## Density of states near the Fermi level and maximum atomic spin moment for a set of point defects in crystals that contain silicon

Below are the density of states near the Fermi level and maximum atomic spin moment for 10 point defects in crystals that contain silicon, calculated with PBEsol as implemented in VASP.

| crystal | crystal structure | defect | DOS within 0.4 eV of the Fermi level (states/eV per atom) | max. spin moment of an atom (μB) |
|---|---|---|---|---|
| HfCoNiSi2 | C2/m | Au-doped, cell of 30 atoms | 0.6 | 0.322 |
| BeCo2Si | Heusler | Co-on-Be antisite, cell of 32 atoms | 0.6 | 0.802 |
| ZrCoNiSi2 | I-4m2 | Hf-doped, cell of 25 atoms | 0.7 | 0.395 |
| MnNi2Si | Heusler | Si-on-Ni antisite, cell of 32 atoms | 0.7 | 3.154 |
| LaMn2Si2 | I4/mmm | 10% Sb, −1.5% biaxial strain in the (001) plane | 0.7 | 1.852 |
| Ti3MoSi4 | Pmmm | Fe-doped, −1.5% biaxial strain in the (010) plane, cell of 32 atoms | 0.7 | 1.718 |
| WSi2 | I4/mmm | 25% Fe | 0.7 | 2.310 |
| CoSi | CsCl type | Zn-doped, cell of 32 atoms | 0.7 | 0.432 |
| ZrTiCoSi2 | I-4m2 | 11.1% Ta | 0.9 | 0.740 |
| Co4SiGe | Pmc2_1 | 12.5% Fe | 1.0 | 1.312 |

The maximum atomic spin moment spans from 0.322 μB for Au-doped HfCoNiSi2 up to 3.154 μB for the Si-on-Ni antisite in MnNi2Si. There is no obvious connection between the maximum atomic spin moment and the density of states near the Fermi level across these crystals. Taking only the 6 crystals that contain cobalt, the average maximum atomic spin moment is 0.667 μB, compared with 2.259 μB for those that do not.